Crystals of space group P6/mmm and their calculated formation energy, volume per atom, basal-plane Drude plasma energy and electron–phonon coupling constant

We calculated the formation energy, volume per atom, basal-plane Drude plasma energy and electron–phonon coupling constant of 11 crystals of space group P6/mmm with PBEsol, using the unnamed plane-wave code, and the results are collected in the following table.

| crystal | formation energy (eV/atom) | volume per atom (Å³) | basal-plane Drude plasma energy (eV) | electron–phonon coupling λ |
|---|---|---|---|---|
| Ni3CuSn2 | −0.05 | 15.669 | 3.2 | 0.13 |
| NbB2 | −0.79 | 9.099 | 8.4 | 0.69 |
| VB2 | −0.80 | 7.663 | 5.9 | 0.31 |
| CoSn | −0.16 | 16.394 | 1.8 | 0.17 |
| LaZn5 | −0.31 | 17.395 | 3.8 | 0.48 |
| CaZn5 | −0.23 | 16.715 | 5.9 | 0.42 |
| YB2 | −0.63 | 11.827 | 5.5 | 0.38 |
| YCu5 | −0.19 | 14.274 | 4.6 | 0.25 |
| TaB2 | −0.71 | 9.029 | 9.1 | 0.86 |
| AlB2 | −0.07 | 8.457 | 8.4 | 0.43 |
| BaAu5 | −0.44 | 21.383 | 4.0 | 0.46 |

The basal-plane Drude plasma energy ranges from 1.8 eV for CoSn to 9.1 eV for TaB2. For most of the crystals, a higher basal-plane Drude plasma energy goes together with a smaller volume per atom. Not all crystals follow this pattern. The basal-plane Drude plasma energy is higher for BaAu5 (4.0 eV) than for CoSn (1.8 eV), whereas the volume per atom of BaAu5 (21.383 Å³) is larger than that of CoSn (16.394 Å³). CaZn5 and YCu5 likewise do not follow the tendency. With 5.9 eV, the basal-plane Drude plasma energy of CaZn5 is higher than the 4.6 eV of YCu5, but its volume per atom (16.715 Å³) is larger than that of YCu5 (14.274 Å³). For the 5 crystals that contain boron, the mean basal-plane Drude plasma energy amounts to 7.5 eV. The remaining crystals average 3.9 eV.